Minimum direct gaps of crystals of space group P6_3/mmc

Below are 6 crystals of space group P6_3/mmc. The minimum direct gaps in the table come from HSE06+D3(BJ) calculations run in VASP 6.6.1. The crystal structures were relaxed with r2SCAN+D3(BJ) beforehand, and these calculations use those geometries. The calculations do not produce the mean atomic mass. It is taken from the formula.

<table>
<tr><th>crystal</th><th>minimum direct gap (eV)</th><th>mean atomic mass (u)</th></tr>
<tr><td>WSe2</td><td>1.944</td><td>114</td></tr>
<tr><td>SnS2</td><td>1.150</td><td>61</td></tr>
<tr><td>GaTe</td><td>1.468</td><td>99</td></tr>
<tr><td>WS2</td><td>2.247</td><td>83</td></tr>
<tr><td>InS</td><td>1.734</td><td>73</td></tr>
<tr><td>MoS2</td><td>2.104</td><td>53</td></tr>
</table>

There is no clear trend between the mean atomic mass and the minimum direct gap here.